This exercise uses 11 sheets that contain sulfur. Their interlayer binding energy, minimum direct gap and mean nearest-neighbour distance come from calculations with PBE+D3(BJ) in GPAW.

| crystal | form | binding energy of the two layers (J/m²) | minimum direct gap (eV) | mean nearest-neighbour distance (Å) |
|---|---|---|---|---|
| SiSeS | parallel, Se over S | 0.24 | 1.1 | 2.374 |
| AlInCdS4 | parallel, S over a deeper S | 0.28 | 0.9 | 2.376 |
| MoS2 | turned 180°, S over a hollow | 0.47 | 1.7 | 2.401 |
| WS2 | turned 180°, S over S | 0.36 | 1.9 | 2.410 |
| MoSeS | turned 180°, S over a hollow | 0.49 | 1.0 | 2.446 |
| WSeS | parallel, S over Se | 0.37 | 1.2 | 2.454 |
| GaInSeS | parallel, Se over In | 0.29 | 1.3 | 2.508 |
| HfS2 | turned 180°, S over S | 0.26 | 1.9 | 2.544 |
| ZrS2 | parallel, S over a deeper S | 0.39 | 1.6 | 2.557 |
| ZrSeS | turned 180°, S over Zr | 0.38 | 1.1 | 2.598 |
| SnSeS | turned 180°, Se over S | 0.19 | 1.0 | 2.636 |

Sort the crystals by minimum direct gap. The interlayer binding energy then rises and falls without a clear trend. MoSeS has the highest interlayer binding energy in the table, 0.49 J/m². The lowest interlayer binding energy belongs to SnSeS, with 0.19 J/m².